For 9 crystals that contain antimony, we calculated the minimum optical phonon frequency, heat capacity at 300 K and elastic constant C12 with PBEsol, using Quantum ESPRESSO 7.5, and collect the results here.

<table>
<tr><th>crystal</th><th>structure</th><th>min. optical phonon at Γ (cm⁻¹)</th><th>isobaric heat capacity at 300 K (J/(K·mol of atoms))</th><th>C12 (GPa)</th></tr>
<tr><td>YNiSb</td><td>half-Heusler</td><td>173</td><td>24.13</td><td>48.4</td></tr>
<tr><td>LiZnSb</td><td>half-Heusler</td><td>156</td><td>23.59</td><td>33.7</td></tr>
<tr><td>Li2PdSb</td><td>F-43m</td><td>134</td><td>23.25</td><td>68.4</td></tr>
<tr><td>SrSb2O6</td><td>P-31m</td><td>124</td><td>18.98</td><td>104.5</td></tr>
<tr><td>Li2PtSb</td><td>F-43m</td><td>122</td><td>23.15</td><td>82.5</td></tr>
<tr><td>Nb3Sb</td><td>Pm-3n</td><td>112</td><td>24.15</td><td>113.4</td></tr>
<tr><td>B2SbAs</td><td>R3m</td><td>111</td><td>18.15</td><td>50.4</td></tr>
<tr><td>Al2SbAs</td><td>R3m</td><td>57</td><td>22.55</td><td>37.8</td></tr>
<tr><td>AuSb2</td><td>Pa-3</td><td>40</td><td>24.90</td><td>62.0</td></tr>
</table>

The highest heat capacity at 300 K in the table belongs to AuSb2 (24.90 J/(K·mol of atoms)), the lowest to B2SbAs (18.15 J/(K·mol of atoms)). Comparing elastic constant C12 with heat capacity at 300 K across the table reveals no clear pattern.